The table listed the ionisation energy and electron affinity of 9 films that contain silver, calculated with LDA in CP2K. Before these calculations, all structures had been relaxed using r2SCAN.

```
crystal,crystal structure,film,ionisation energy (eV),electron affinity (eV)
Cs3K2AgSb2(11-20),R-3m,9.3 Å,2.79,2.74
CsAgCl2(001),Cmcm,5.5 Å,5.60,3.04
CdAg2SiS4(100),I-42m,5.5 Å,5.98,3.80
TlAgSe(010),Pnma,9.2 Å,5.09,3.96
InAgSe2(11-20),P3m1,4.3 Å,5.86,4.18
GaAgO2(11-20),R-3m,4.5 Å,5.73,4.89
AgBr(001),rock salt,14.2 Å,5.72,5.22
InAgS2(110),Pna2_1,10.6 Å,5.94,5.30
Ag2O3(110),Fdd2,12.1 Å,6.60,6.52
```

Ag2O3(110) showed the highest ionisation energy in the table (6.60 eV), while the lowest ionisation energy, 2.79 eV, was found for Cs3K2AgSb2(11-20). The crystals with the higher ionisation energy generally also had the larger electron affinity. Compared with AgBr(001), CdAg2SiS4(100) had a higher ionisation energy, 5.98 eV against 5.72 eV, but a smaller electron affinity, 3.80 eV against 5.22 eV, contrary to the tendency.